This table collects calculated minimum direct gaps for 9 crystals of three elements, obtained with HSE06 in VASP 6.6.1. The geometries used here come from an earlier relaxation with r2SCAN. The mean atomic mass is given by the composition and needs no calculation.

```
crystal	structure	mean atomic mass (u)	minimum direct gap (eV)
Sc4AlN5	I4/m	28	2.3
Mg2ZnN2	P-3m1	28	2.0
Si4SnC5	P3m1	29	3.3
ZrTi3O8	Pm	30	4.8
Ca3GeO	Pm-3m	42	0.6
Ca2SeS	P4/mmm	48	3.2
SrCa2Te3	P-3m1	92	3.4
Rb2Pt3S4	Fmmm	98	2.6
Sn4PbTe5	I4/mmm	132	0.4
```

Within this table, the minimum direct gap cannot be read from the mean atomic mass. The minimum direct gap ranges from 0.4 eV for Sn4PbTe5 to 4.8 eV for ZrTi3O8.